The table lists shear modulus, lattice parameter a and bulk modulus for 11 crystals of space group Pmn2_1, calculated with PET-OMat-S+D3(BJ) in UPET.

```
crystal,shear modulus (GPa),a (Å),bulk modulus (GPa)
Ga2AsP,44.35,3.9334,73.6
TaIrS4,29.79,3.4609,52.8
Sb2S2IBr,11.57,3.9957,22.1
MgMnTe2,9.91,4.5046,40.1
BiSbSe2I2,10.51,4.1414,21.4
In2SbP,25.51,4.3886,49.8
WMoSe3S,36.14,3.2420,56.1
BiSbS2Br2,14.05,3.9854,24.7
WMoTe2Se2,29.98,3.3412,53.1
In2AsP,28.18,4.2436,58.5
Al2AsP,42.49,3.9315,80.8
```

Among these crystals, Al2AsP has the highest bulk modulus, 80.8 GPa, and BiSbSe2I2 has the lowest, 21.4 GPa. In most pairs of crystals, the one with the higher bulk modulus also has the higher shear modulus.

A departure from this pattern is seen for MgMnTe2 and Sb2S2IBr. Their bulk moduli are 40.1 GPa and 22.1 GPa, so MgMnTe2 has the higher bulk modulus, but the shear moduli are 9.91 GPa and 11.57 GPa, so the shear modulus of MgMnTe2 is lower. Of the crystals in the table, 3 contain arsenic. Their mean bulk modulus is 71.0 GPa, against 40.0 GPa for the others.